Calculations with PET-MAD-S 1.6 in UPET 0.3.1 gave the volume per atom and density of 11 crystals of three elements, which are collected in this table. The mean atomic mass was taken from the formula and was not calculated.

```
crystal            volume per atom (Å³)  density (g/cm³)  mean atomic mass (u)
TaWN2 (P-6m2)                      10.5             15.6                 98.20
ScAl2N3 (Cmc2_1)                   11.5              3.4                 23.49
Sc2CuAu (P4/mmm)                   18.4              7.9                 87.61
Na3AsS3 (R3c)                      22.0              2.6                 34.30
Cd5Se4S (Immm)                     22.4              6.8                 91.00
GaCuTe2 (R-3m)                     22.7              7.1                 97.12
BePbAs2 (R3m)                      23.8              6.4                 91.51
Al3SbAs2 (Cm)                      25.0              3.9                 58.76
MgHgTe2 (R-3m)                     27.8              7.2                120.02
K2AgAs (P6_3/mmc)                  28.9              3.7                 65.25
Pb5Te4S (I4/mmm)                   33.5              7.8                157.85
```

The mean atomic mass tended to follow the density. Crystals whose density was higher generally showed a higher mean atomic mass. The tendency did not hold for Sc2CuAu and GaCuTe2. Sc2CuAu had a density of 7.9 g/cm³ and a mean atomic mass of 87.61 u, while GaCuTe2 had 7.1 g/cm³ and 97.12 u, so the higher density came with the lower mean atomic mass. GaCuTe2 was less dense than Sc2CuAu despite its heavier atoms. Its volume per atom of 22.7 Å³, against 18.4 Å³ for Sc2CuAu, accounted for this. A further exception was found for TaWN2 and Pb5Te4S: TaWN2 had the higher density (15.6 g/cm³ against 7.8 g/cm³), yet its mean atomic mass was lower than that of Pb5Te4S (98.20 u against 157.85 u). For Pb5Te4S the volume per atom was 33.5 Å³, and for TaWN2 it was 10.5 Å³. This difference made Pb5Te4S the less dense of the two, even though its atoms were heavier. Similar densities did not mean similar mean atomic masses. Sc2CuAu and Pb5Te4S had densities of 7.9 g/cm³ and 7.8 g/cm³ but mean atomic masses of 87.61 u and 157.85 u.